**Computed band gap and ionisation energy of films that contain lithium**

For 14 films that contain lithium, the table gives the band gap and ionisation energy that GPAW 26.7.0 yields at the r2SCAN level. A relaxation with PBEsol precedes these calculations and fixes the structures.

| crystal | crystal structure | film | band gap (eV) | ionisation energy (eV) |
|---|---|---|---|---|
| Li2HfF6(10-10) | P-31m | 8.6 Å | 8.4 | 9.3 |
| LiAlH4(110) | P-43m | 14.2 Å | 4.0 | 7.1 |
| Li2O(111) | – | 13 Å, Li at the surface | 3.4 | 4.1 |
| LiC(010) | Immm | 21.7 Å | 3.0 | 6.5 |
| LiInS2(11-20) | – | 8 Å, S at the surface | 3.0 | 6.7 |
| LiGaS2(100) | Pmn2_1 | 17.1 Å | 2.6 | 6.3 |
| LiScS2(11-20) | P-6m2 | 4.3 Å | 2.4 | 5.8 |
| LiGaSeS(100) | Pmn2_1 | 9.7 Å | 2.4 | 6.0 |
| NaLiGa2Te4(100) | I-4 | 13.5 Å | 1.8 | 5.5 |
| Li3N(10-10) | P6/mmm | 15.6 Å | 1.2 | 2.8 |
| Li2Cu4S3(001) | – | 8 Å, Li at the surface | 0.7 | 3.1 |
| Na3Li2Zn5Sb5(100) | – | 11 Å, Li at the surface | 0.4 | 4.3 |
| Li8Ag2O5(111) | – | 13 Å, Ag at the surface | 0.3 | 4.6 |
| Li3As(111) | Cu3Au type | 4.5 Å | 0.2 | 4.2 |

Crystals with a larger band gap mostly have a higher ionisation energy as well. An exception is Li2O(111), whose band gap of 3.4 eV is larger than that of LiScS2(11-20) (2.4 eV), while its ionisation energy, 4.1 eV, is lower than that of LiScS2(11-20), 5.8 eV. Li3N(10-10) and Li8Ag2O5(111) likewise break the pattern. Li3N(10-10) shows the larger band gap, 1.2 eV compared with 0.3 eV, but its ionisation energy is lower, at 2.8 eV compared with 4.6 eV for Li8Ag2O5(111). At 9.3 eV, the ionisation energy of Li2HfF6(10-10) exceeds that of every other crystal here, and at 2.8 eV, the ionisation energy of Li3N(10-10) falls below all the rest.